The table below gives the electron affinity, band gap and ionisation energy of 8 films that contain gallium. I calculated all values with r2SCAN+D3(BJ) in VASP. The structures used here had previously been relaxed with PBE.

| crystal | crystal structure | film | electron affinity (eV) | band gap (eV) | ionisation energy (eV) |
|---|---|---|---|---|---|
| Al2GaAs2N(100) | Imm2 | 3.8 Å | 3.36 | 2.564 | 5.9 |
| Ga3SbAsP(010) | Cm | 4.1 Å | 3.74 | 1.675 | 5.4 |
| AlGa4Sb5(11-20) | R3m | 4.4 Å | 3.87 | 1.242 | 5.1 |
| GaInS3(010) | Cm | 7.6 Å | 4.48 | 2.052 | 6.5 |
| AlGaInAs3(11-20) | P3m1 | 8.3 Å | 3.87 | 1.481 | 5.4 |
| Al2Ga3P5(11-20) | R3m | 7.8 Å | 4.18 | 1.607 | 5.8 |
| Ga3InN4(10-10) | – | 11 Å, In at the surface | 4.27 | 0.629 | 4.9 |
| GaN(10-10) | – | 11 Å, Ga at the surface | 4.08 | 1.812 | 5.9 |

The ionisation energy is highest for GaInS3(010) and lowest for Ga3InN4(10-10), with values of 6.5 eV and 4.9 eV. As a tendency, the ionisation energy and the band gap rise together: the crystals whose ionisation energy is higher are mostly those whose band gap is larger. GaInS3(010) does not fit this tendency: its ionisation energy is higher than that of Al2GaAs2N(100) (6.5 eV against 5.9 eV), yet its band gap is smaller (2.052 eV against 2.564 eV).